### Calculated Drude plasma energy and mean nearest-neighbour distance of crystals that contain barium

The table lists the Drude plasma energy and mean nearest-neighbour distance of 7 crystals that contain barium, calculated with PBEsol in the unnamed code.

```
crystal,Drude plasma energy (eV),mean nearest-neighbour distance (Å)
BaSi4 (I4/mmm),6.7,2.6540
BaAl3Cu (I4mm),4.9,2.7091
BaNbO3 (cubic perovskite),4.8,2.2052
BaCuSn3 (I4mm),4.6,2.8187
BaAl4 (I4/mmm),3.9,2.8344
BaIn4 (I4/mmm),3.7,3.0475
BaAg2As2 (I4/mmm),3.1,2.8122
```

Among the listed crystals, Drude plasma energy is highest for BaSi4 (6.7 eV) and lowest for BaAg2As2 (3.1 eV). The data show a general trend of mean nearest-neighbour distance falling with increasing Drude plasma energy. Compared with BaAg2As2, BaAl4 has a higher Drude plasma energy (3.9 eV against 3.1 eV), while its mean nearest-neighbour distance is larger (2.8344 Å against 2.8122 Å).